Crystals of space group Pm that contain sulfur: lattice parameter b and mean nearest-neighbour distance

The table below lists the lattice parameter b and mean nearest-neighbour distance of 13 crystals of space group Pm that contain sulfur. All values were calculated with LDA in CP2K 2026.2.

| crystal | b (Å) | mean nearest-neighbour distance (Å) |
|---|---|---|
| VSnSe2S2 | 3.44 | 2.42 |
| Co2Sb2PS | 3.42 | 2.30 |
| Bi2Sb2Te2Se3S | 4.13 | 2.84 |
| Al4Te2SeS | 3.84 | 2.44 |
| Zn4TeSeS2 | 3.93 | 2.36 |
| Mo4TeSe2S5 | 3.21 | 2.43 |
| Mo4Te3S5 | 3.27 | 2.47 |
| Fe2Sb2PS | 3.11 | 2.31 |
| Sn6Te2Se3S | 4.23 | 2.86 |
| Pb6Te2Se3S | 4.31 | 3.00 |
| SiSnTe2S2 | 3.52 | 2.50 |
| Ge6Te2Se3S | 3.95 | 2.66 |
| BiSbTe2S | 4.20 | 2.83 |

The lattice parameter b mostly follows the mean nearest-neighbour distance. Crystals whose mean nearest-neighbour distance is larger generally show a larger lattice parameter b. Mo4Te3S5 runs against this trend. Its mean nearest-neighbour distance is larger than that of Zn4TeSeS2 (2.47 Å against 2.36 Å), yet its lattice parameter b is smaller (3.27 Å against 3.93 Å). There is also an exception in Mo4TeSe2S5 relative to Co2Sb2PS. Its mean nearest-neighbour distance of 2.43 Å is larger than the 2.30 Å of Co2Sb2PS, but its lattice parameter b of 3.21 Å is smaller than Co2Sb2PS's 3.42 Å.